# Crystals that contain selenium and their band gaps

We calculated the band gaps of 11 crystals that contain selenium with PBE+D3. The runs were done in CP2K 2026.2. The table shows the results. The geometries used here were relaxed with another method, PBEsol. Mean atomic mass is fixed by the formula. It is not an output of the calculations.

| crystal | mean atomic mass (u) | band gap (eV) |
|---|---|---|
| NaLiAl2Se4 (C222_1) | 49.97 | 2.603 |
| SiSeS (I2_12_12_1) | 46.37 | 2.356 |
| Si2Se3S (C2) | 54.19 | 2.301 |
| NaLiGa2Se4 (C222_1) | 60.66 | 1.939 |
| Zn2SeS (P-4m2) | 60.45 | 1.647 |
| NaLiIn2Se4 (C222_1) | 71.93 | 1.528 |
| MgZn4CdSe6 (C2) | 72.67 | 1.321 |
| Zn2Cd2TeSe3 (Cm) | 90.01 | 0.384 |
| Te2Se7 (P1) | 89.78 | 0.228 |
| Ga2Se3 (R-3c) | 75.27 | 0.000 |
| GaSbTe2Se (Imm2) | 105.13 | 0.000 |

Crystals with a larger band gap mostly have a lower mean atomic mass. One exception is Zn2Cd2TeSe3. It has a larger band gap than Ga2Se3 (0.384 eV against 0.000 eV), but a higher mean atomic mass (90.01 u against 75.27 u).

Mean band gap of the 3 crystals that contain tellurium: 0.204 eV. Mean band gap of the others: 1.712 eV. Consider NaLiAl2Se4 2.603 eV, NaLiGa2Se4 1.939 eV, NaLiIn2Se4 1.528 eV. One element goes down a group from each crystal to the next. The band gap falls every time.